### Effective hole mass and minimum direct gap for crystals that contain copper

This table holds calculated effective hole mass and minimum direct gap for 7 crystals that contain copper. The method was GLLB-SC, and the program was GPAW 26.7.0. The input structures had been relaxed with HSE06 first. Mean atomic mass is a property of the formula, not an output of the calculations.

| crystal | structure | mean atomic mass (u) | hole mass (mₑ) | minimum direct gap (eV) |
|---|---|---|---|---|
| GaCuTe2 | I-42d | 97.1 | 0.2 | 0.949 |
| GaCd2CuS4 | I-42m | 60.8 | 0.8 | 2.030 |
| GaCuS2 | I-42d | 49.3 | 0.5 | 2.184 |
| AlCuTe2 | I-42d | 86.4 | 0.4 | 2.420 |
| ScCuSe2 | R-3m | 66.6 | 0.4 | 2.779 |
| ScCuS2 | R-3m | 43.2 | 0.6 | 3.677 |
| CuCSN | R3m | 30.4 | 0.7 | 4.241 |

The effective hole mass spans from 0.2 mₑ for GaCuTe2 to 0.8 mₑ for GaCd2CuS4. A higher mean atomic mass usually goes with a smaller effective hole mass in this table. GaCd2CuS4 goes against this. Its mean atomic mass is higher than that of ScCuS2 (60.8 u against 43.2 u). Yet its effective hole mass is larger (0.8 mₑ against 0.6 mₑ). Mean effective hole mass: 0.7 mₑ for the 4 crystals that contain sulfur, 0.3 mₑ for the others.